# Crystals of three elements, with computed formation energy, mean nearest-neighbour distance and maximum atomic spin moment

Calculations with PBEsol in VASP 6.6.1 were carried out for 14 crystals of three elements, and the resulting formation energy, mean nearest-neighbour distance and maximum atomic spin moment are tabulated below. The mean atomic mass is not a result of the calculations but follows directly from the chemical formula.

```
crystal	structure	mean atomic mass (u)	formation energy (eV/atom)	mean nearest-neighbour distance (Å)	max. spin moment of an atom (μB)
Mn2CdCo	F-43m	70.30	0.43	2.60	3.25
NdAuSn	P6_3mc	153.31	-0.83	2.89	3.06
Fe5Co4Pd	P4/mmm	62.14	-0.01	2.44	2.81
LuCrO3	Pnma	54.99	-2.95	2.00	2.73
Fe2CoPd	Cmcm	69.26	0.06	2.43	2.68
Fe2Ni2Pt	Cm	84.83	-0.06	2.48	2.65
Li2FeSe3	C2/m	51.11	-0.68	2.46	1.68
V3MoO6	R3	34.48	-2.23	1.95	1.22
Hf2VN3	P2/m	74.99	-1.68	2.15	1.22
HfV3O8	P2/m	38.28	-2.69	1.92	1.19
TiV3O8	Immm	27.39	-2.62	1.91	0.99
RuPbO3	I4/mcm	71.25	-1.05	2.09	0.89
Fe2PS5	Imma	37.87	-0.16	2.15	0.85
Al2CoCu	P4mm	44.11	-0.23	2.44	0.67
```

The formation energy and the mean nearest-neighbour distance are seen to rise together in most cases, so that crystals with a higher formation energy tend to show a larger mean nearest-neighbour distance. If Fe2CoPd is compared with NdAuSn, the tendency is seen to be reversed. The formation energy of Fe2CoPd (0.06 eV/atom) is higher than that of NdAuSn (-0.83 eV/atom), whereas its mean nearest-neighbour distance (2.43 Å) is smaller than that of NdAuSn (2.89 Å). The largest mean nearest-neighbour distance in the table is found for NdAuSn, at 2.89 Å, and the smallest mean nearest-neighbour distance for TiV3O8, at 1.91 Å.